## Computed distance to the site's neighbours and maximum gap near the Fermi level of selected point defects in crystals that contain nitrogen

For 10 point defects in crystals that contain nitrogen, the distance to the site's neighbours and maximum gap near the Fermi level were calculated with r2SCAN using the unnamed code. The results are given in the table.

```
crystal       crystal structure                      defect  mean distance to neighbours (Å)  max. gap near the Fermi level (eV)
AlIn5N6                    P3m1  Se-doped, cell of 36 atoms                           2.5877                                0.23
InN                    wurtzite  Rh-doped, cell of 36 atoms                           2.0016                                0.25
Ca2NiN2                  I4/mmm   O-doped, cell of 30 atoms                           1.8610                                0.38
Sc5GaN6                   P-3m1  Ti-doped, cell of 48 atoms                           2.1623                                0.49
YSc4InN6                     Cm  Hf-doped, cell of 24 atoms                           2.2386                                1.01
Zr2SN2                 P6_3/mmc   F-doped, cell of 40 atoms                           2.9652                                1.03
CdCN2                      R-3m                      25% Ga                           2.2529                                1.11
ScAlGa2In2N6                 Cm   O-doped, cell of 36 atoms                           2.1452                                1.52
Ta3N5                      Cmcm                    16.7% Sn                           2.1739                                1.85
Si3N4                      P31c  Sn-doped, cell of 28 atoms                           1.9765                                4.35
```

No clear relation between the maximum gap near the Fermi level and the distance to the site's neighbours is apparent in this table. With 2.9652 Å, the distance to the site's neighbours of F-doped Zr2SN2 is the largest in the set. With 1.8610 Å, that of O-doped Ca2NiN2 is the smallest.